**Computed refractive index and mean nearest-neighbour distance for a set of crystals that contain sulfur**

Values of refractive index and mean nearest-neighbour distance are given for 13 crystals that contain sulfur. They were obtained from r2SCAN calculations run in the unnamed code.

```
crystal,structure,long-wavelength refractive index,mean nearest-neighbour distance (Å)
Th4Se3SO4,I4mm,2.7,2.63
MgCdSeS,P3m1,2.2,2.51
LiMg2InS4,I-42m,2.0,2.45
MgS,P3m1,1.9,2.45
CdZnS2,P3m1,2.3,2.40
NaTaS3,R3c,3.2,2.40
Zn4CdSe2S3,R3m,2.4,2.37
Zr2SN2,P6_3/mmc,2.9,2.27
MgS2,P6_3/mmc,2.3,2.26
Ge2SeS3,C2,2.4,2.25
CuAg2PS4,I-4,2.7,2.22
Be4Se3S,P-43m,2.3,2.17
Na4SeSO8,F222,1.5,1.78
```

No crystal in the table exceeds Th4Se3SO4 in mean nearest-neighbour distance (2.63 Å), and none falls below Na4SeSO8 (1.78 Å). The refractive index does not follow the mean nearest-neighbour distance in any consistent way here. Similar mean nearest-neighbour distance does not imply similar refractive index: NaTaS3 and Zn4CdSe2S3 have values of mean nearest-neighbour distance of 2.40 Å and 2.37 Å, yet values of refractive index of 3.2 and 2.4.